## Table of defect formation energy and maximum shift of a host atom for point defects in crystals that contain germanium

So far I have finished 10 point defects in crystals that contain germanium. The table shows their defect formation energy and maximum shift of a host atom, all calculated with MACE-MPA-0 in MACE.

| crystal | crystal structure | defect | defect formation energy (eV) | max. shift of a host atom (Å) |
|---|---|---|---|---|
| CaGa2GeTe | P6_3mc | O interstitial, cell of 31 atoms | -4.08 | 0.52 |
| Si7Ge2C3 | Cm | Ge-on-C antisite (site 1 of 3), cell of 36 atoms | -0.81 | 0.43 |
| Si3Ge10Sn3 | Imm2 | Si-on-Sn antisite (next to 2 Ge and 2 Si), cell of 32 atoms | -0.01 | 0.17 |
| Si2Ge | Cm | Ge-on-Si antisite (site 3 of 5), cell of 36 atoms | 0.06 | 0.04 |
| Ti4Si3Ge | Fmmm | Ge-on-Ti antisite (site 2 of 2), cell of 32 atoms | 1.58 | 0.19 |
| Ge5Sn | P3m1 | Ge vacancy (site 3 of 5), cell of 23 atoms | 1.71 | 0.42 |
| Ge2SiN4 | P2_1/m | N vacancy (site 4 of 4), cell of 27 atoms | 2.12 | 0.12 |
| SiGe2Sn | R3m | Ge interstitial, cell of 29 atoms | 2.15 | 1.35 |
| Sc2GeTe4 | I-4m2 | Ge-on-Sc antisite (site 2 of 2), cell of 35 atoms | 3.05 | 0.30 |
| Si5GeN8 | Pm | N vacancy (site 8 of 8), cell of 27 atoms | 4.84 | 0.11 |

Of the crystals in the table, the Ge interstitial in SiGe2Sn has the largest maximum shift of a host atom (1.35 Å) and the Ge-on-Si antisite in Si2Ge the smallest maximum shift of a host atom (0.04 Å). I looked for a trend between defect formation energy and maximum shift of a host atom but found none that is clear in these data. Although the N vacancy in Ge2SiN4 (2.12 eV) and the Ge interstitial in SiGe2Sn (2.15 eV) are nearly equal in defect formation energy, they differ clearly in maximum shift of a host atom, with 0.12 Å and 1.35 Å respectively.

The defect energies are for atoms exchanged with the pure elements, and all defects are neutral.